## Calculated refractive index and Young's modulus of crystals that contain zirconium

Calculations with PBE in VASP were performed for 9 crystals that contain zirconium, and the resulting refractive index and Young's modulus are collected in the table below.

```
crystal                    long-wavelength refractive index  Young's modulus (GPa)
K2ZrAlBO6 (R3m)                                         1.8                     65
Mg2ZrHfO6 (R3)                                          2.0                    187
BaCaZr2O6 (Fm-3m)                                       2.2                    223
Ba2ZrSnO6 (P4/mmm)                                      2.2                    223
BaZrO3 (cubic perovskite)                               2.2                    231
Sr2ZrPbO6 (P4/mmm)                                      2.2                    182
ZrGeO4 (P2_1/c)                                         2.2                    254
ZrHfPb2O6 (Cm)                                          2.4                    148
Zr2SnPbO6 (P4/mmm)                                      2.7                    193
```

Within this table, the refractive index gives no clear indication of the Young's modulus.